# Calculated change in volume per atom, density of states near the Fermi level and distance to the site's neighbours for point defects in crystals that contain aluminium

The table lists 10 point defects in crystals that contain aluminium with their change in volume per atom, density of states near the Fermi level and distance to the site's neighbours. All values were calculated with PBEsol in VASP.

\begin{tabular}{lrrrrr}
\hline
crystal & crystal structure & defect & change in volume (\%) & DOS within 0.4 eV of the Fermi level (states/eV per atom) & mean distance to neighbours (Å) \\
\hline
TiAl3CuPt & Amm2 & 25\% Zn & 0.74 & 0.5 & 2.750 \\
Al7Cu & C2/m & 3.57\% Si, −3.6\% biaxial strain in the (001) plane & -0.53 & 0.4 & 2.743 \\
Zr2HfAlC4 & Pmmm & 12.5\% Nb & -1.24 & 0.3 & 2.234 \\
AlPt3 & P4/mbm & Ni-doped, cell of 32 atoms & -0.97 & 0.6 & 2.674 \\
NbAl10W & P312 & Cd-doped, cell of 48 atoms & 1.02 & 0.4 & 2.866 \\
LiAl & R-3m & 6.25\% Mg, +2\% biaxial strain in the (111) plane & 0.49 & 0.2 & 2.824 \\
Ti3Nb3Al2C4 & P3m1 & 25\% Hg & 1.49 & 0.4 & 3.062 \\
Al3CuAg & P3m1 & Pb-doped, cell of 45 atoms & 2.56 & 0.3 & 3.115 \\
Zr3TaAl2C2 & P3m1 & B-doped, cell of 32 atoms & 0.91 & 0.4 & 2.305 \\
Al2CoRh & P4/mmm & 12.5\% Pd & 0.44 & 0.4 & 2.723 \\
\hline
\end{tabular}

The distance to the site's neighbours ranges from 2.234 Å for Zr2HfAlC4 with 12.5% Nb to 3.115 Å for Pb-doped Al3CuAg. Here distance to the site's neighbours and change in volume per atom mostly rise together. A larger distance to the site's neighbours usually comes with a larger change in volume per atom.

Al7Cu with 3.57% Si and B-doped Zr3TaAl2C2 break the pattern. With 2.743 Å against 2.305 Å, Al7Cu with 3.57% Si has the larger distance to the site's neighbours. Its change in volume per atom of −0.53 % is smaller than the 0.91 % of B-doped Zr3TaAl2C2. For the 3 crystals that contain carbon, the distance to the site's neighbours averages 2.534 Å. For all the others it averages 2.814 Å.